Computed volume per atom, elastic constant C33, transverse speed of sound and elastic constant C13 for a set of crystals that contain silver

Calculations with PBEsol in the unnamed code gave the volume per atom, elastic constant C33, transverse speed of sound and elastic constant C13 of 12 crystals that contain silver, which the table reports.

| crystal | structure | volume per atom (Å³) | C33 (GPa) | transverse speed of sound (km/s) | C13 (GPa) |
|---|---|---|---|---|---|
| Cs3K2AgSb2 | R-3m | 40.1 | 38.49 | 1.381 | 4.71 |
| La2CuAg | P4/mmm | 24.5 | 62.06 | 1.525 | 50.43 |
| Y4InAgHg2 | R-3m | 24.5 | 122.81 | 1.810 | 44.76 |
| Zn2AlAgO4 | I-42m | 12.1 | 144.67 | 2.240 | 123.08 |
| In2Ni3Ag | P6/mmm | 16.4 | 222.88 | 2.182 | 70.28 |
| LaAg2BiSe2O2 | P4mm | 18.8 | 91.37 | 1.954 | 55.39 |
| AgRu3 | I4/mmm | 14.0 | 393.22 | 3.293 | 210.27 |
| AlAgHg2Te4 | I-42m | 32.1 | 56.50 | 1.519 | 39.47 |
| NbAlCuAg | P4mm | 15.0 | 186.01 | 2.861 | 123.20 |
| Ag4TeSe5 | I4/m | 20.9 | 157.19 | 1.818 | 49.45 |
| InAg2Au | P-6m2 | 18.2 | 163.24 | 1.480 | 86.73 |
| MgAg2SiSe4 | I-42m | 24.6 | 70.02 | 1.729 | 49.72 |

The volume per atom and the elastic constant C13 tend to move in opposite directions: where the volume per atom is larger, the elastic constant C13 is mostly lower. The tendency does not hold for La2CuAg compared with Ag4TeSe5. Although the volume per atom of La2CuAg is larger, at 24.5 Å³ against 20.9 Å³, its elastic constant C13 of 50.43 GPa is higher than the 49.45 GPa of Ag4TeSe5. Cs3K2AgSb2 shows the largest volume per atom in the table, 40.1 Å³. The smallest volume per atom, 12.1 Å³, belongs to Zn2AlAgO4.